# Calculated bulk modulus and Poisson's ratio of crystals of three elements

I ran rigid-ion Morse calculations in LAMMPS 22 Jul 2025 for 7 crystals of three elements. The table gives the resulting bulk modulus and Poisson's ratio for each of them.

```
crystal          bulk modulus (GPa)  Poisson's ratio
MgZnO2 (P4/nmm)               178.1             0.25
GeSn3O8 (P2/m)                228.6             0.27
Sc3AlO6 (R3)                  219.7             0.30
Mg2SnO4 (Imma)                141.2             0.31
LiScO2 (P-6m2)                163.5             0.36
TiSiO4 (Pmma)                 108.8             0.36
SnSiO4 (Pmma)                  97.2             0.39
```

In most cases, the crystals whose Poisson's ratio is higher are those whose bulk modulus is lower. Compare GeSn3O8 with MgZnO2: with Poisson's ratio values of 0.27 and 0.25, the Poisson's ratio of GeSn3O8 is higher. Its bulk modulus, however, is higher, at 228.6 GPa against 178.1 GPa. The highest bulk modulus in the table belongs to GeSn3O8 (228.6 GPa), the lowest to SnSiO4 (97.2 GPa).